Minimum direct gap, electron affinity and ionisation energy of films with (11-20) faces

For 8 films with (11-20) faces, the minimum direct gap, electron affinity and ionisation energy given here were calculated with rVV10, using VASP. All structures used here had first been relaxed with PBEsol.

| crystal | crystal structure | film | minimum direct gap (eV) | electron affinity (eV) | ionisation energy (eV) |
|---|---|---|---|---|---|
| YAlInN3(11-20) | P3m1 | 9.7 Å | 0.47 | 3.5 | 3.97 |
| In2CS(11-20) | P3m1 | 7.6 Å | 0.51 | 4.7 | 5.10 |
| ZnPbPN(11-20) | P3m1 | 3.8 Å | 0.56 | 5.0 | 5.48 |
| In2SbP(11-20) | – | 9 Å, Sb at the surface | 0.83 | 4.1 | 4.92 |
| CuCl(11-20) | wurtzite | 7.5 Å | 1.35 | 4.1 | 5.43 |
| Zn3Hg2S5(11-20) | R3m | 7.8 Å | 1.44 | 4.5 | 5.95 |
| MgS2(11-20) | R-3m | 3.9 Å | 1.96 | 4.0 | 5.70 |
| LiTaO3(11-20) | R3c | 7.7 Å | 3.11 | 4.0 | 7.14 |

The ionisation energy is highest for LiTaO3(11-20) and lowest for YAlInN3(11-20), with values of 7.14 eV and 3.97 eV. In general, the minimum direct gap tends to be larger where the ionisation energy is higher, though not in every case.

In2CS(11-20) goes against this trend. Its ionisation energy is higher than that of In2SbP(11-20), 5.10 eV against 4.92 eV. Yet its minimum direct gap is smaller, 0.51 eV against 0.83 eV. For the 3 crystals in the table that contain indium, the mean ionisation energy comes to 4.66 eV. The remaining crystals have a mean of 5.94 eV.